Using SevenNet with SevenNet-l3i5+D3(BJ), we calculated the mean nearest-neighbour distance and density for 9 crystals of three elements. The table shows what came out. The mean atomic mass simply follows from each formula and does not come from the calculations.

```
crystal   structure  mean atomic mass (u)  mean nearest-neighbour distance (Å)  density (g/cm³)
TaVO5          I4mm                 44.56                                1.827              4.2
TaAlO4        P-4m2                 45.32                                1.915              7.6
GaInO3           Cm                 46.51                                1.968              6.3
Hf2N2O       I4/mmm                 80.20                                2.022              7.7
LiTaO3       P4/mbm                 47.18                                2.057              6.9
Mg3ZnO4        C2/m                 25.29                                2.109              4.4
LiCuBr2       P-4m2                 57.57                                2.484              4.4
Cd3Se2S        P3m1                 87.87                                2.596              5.3
Zn2HgTe3         P1                119.02                                2.674              7.3
```

Crystals with a higher mean atomic mass mostly have a larger mean nearest-neighbour distance as well. The tendency does not hold everywhere. Compare GaInO3 and Mg3ZnO4: the mean atomic mass is 46.51 u for GaInO3 and 25.29 u for Mg3ZnO4, while the mean nearest-neighbour distance is 1.968 Å for GaInO3 and 2.109 Å for Mg3ZnO4, so the mean nearest-neighbour distance of GaInO3 is smaller. Of the crystals in the table, Zn2HgTe3 has the largest mean nearest-neighbour distance, at 2.674 Å, and TaVO5 has the smallest mean nearest-neighbour distance, at 1.827 Å.